## A comparison of maximum shift of a host atom, outward shift of the neighbours and maximum gap near the Fermi level across point defects in crystals that contain scandium

This table summarises the maximum shift of a host atom, outward shift of the neighbours and maximum gap near the Fermi level of 8 point defects in crystals that contain scandium. The values are not measured but were calculated with PBE in VASP 6.6.1.

```
crystal	crystal structure	defect	max. shift of a host atom (Å)	mean outward shift of neighbours (Å)	max. gap near the Fermi level (eV)
ScAlGa2O6	R3	Al-on-Sc antisite, cell of 40 atoms	0.180	-0.13	3.575
Sc2AlGaO6	R3	Al-on-Sc antisite (site 1 of 2), cell of 40 atoms	0.157	-0.12	4.216
Sc2Al2InN5	R3m	Sc-on-In antisite, cell of 40 atoms	0.055	-0.04	1.200
YSc2InN4	P2/m	Y-on-In antisite, cell of 32 atoms	0.041	0.00	0.655
Sc3In2N5	C2/m	N vacancy (next to 1 In and 5 Sc), cell of 29 atoms	0.300	0.06	0.779
ScAlN2	R-3m	N vacancy, cell of 27 atoms	0.087	0.07	0.343
ScN	I4/mmm	Sc vacancy, −3% biaxial strain in the (001) plane, cell of 31 atoms	0.156	0.11	0.296
Sc2Te2Se	–	Te vacancy, sheet, cell of 34 atoms	0.333	0.33	0.475
```

In general, the outward shift of the neighbours decreases as the maximum gap near the Fermi level increases, although the correspondence is not strict. One departure concerns the Al-on-Sc antisite in Sc2AlGaO6 and the Al-on-Sc antisite in ScAlGa2O6. With a maximum gap near the Fermi level of 4.216 eV, the Al-on-Sc antisite in Sc2AlGaO6 exceeds the Al-on-Sc antisite in ScAlGa2O6 (3.575 eV), while its outward shift of the neighbours, at −0.12 Å, is larger than that of the Al-on-Sc antisite in ScAlGa2O6, at −0.13 Å. Within this set, the largest maximum gap near the Fermi level belongs to the Al-on-Sc antisite in Sc2AlGaO6 (4.216 eV), while the smallest maximum gap near the Fermi level is found for the Sc vacancy in ScN (0.296 eV).